Minimum direct gaps for a set of crystals of space group P3m1

The table below lists the minimum direct gaps of 11 crystals of space group P3m1, calculated with PBE in VASP 6.6.1. The column for mean atomic mass needs no calculation, since it follows from the chemical formula.

```
crystal     mean atomic mass (u)  minimum direct gap (eV)
Mg8Te3Se4S                  57.8                     1.53
Zn5CdTe6                   100.4                     0.81
Be2CdHgTe4                 105.2                     0.74
ZnBeS2                      34.6                     3.11
Zn5BeTeS5                   52.0                     1.05
ZnCd3Se4                    89.8                     0.55
LaZnAgAs2                   92.4                     0.21
Sc2SeC                      45.2                     1.15
Y3Al2InN6                   43.3                     1.19
HfSi2Ge3                    75.4                     0.41
Mg2BeSeS2                   33.5                     2.51
```

The mean atomic mass and the minimum direct gap tend to move in opposite directions: a higher mean atomic mass usually comes with a smaller minimum direct gap. Not every pair follows the pattern. For Zn5CdTe6 and HfSi2Ge3, the mean atomic masses are 100.4 u and 75.4 u, so Zn5CdTe6 has the higher mean atomic mass, yet the minimum direct gaps are 0.81 eV and 0.41 eV, and the minimum direct gap of Zn5CdTe6 is the larger one. Averaged over the 4 crystals that contain sulfur, the minimum direct gap is 2.05 eV, compared with 0.72 eV for the rest.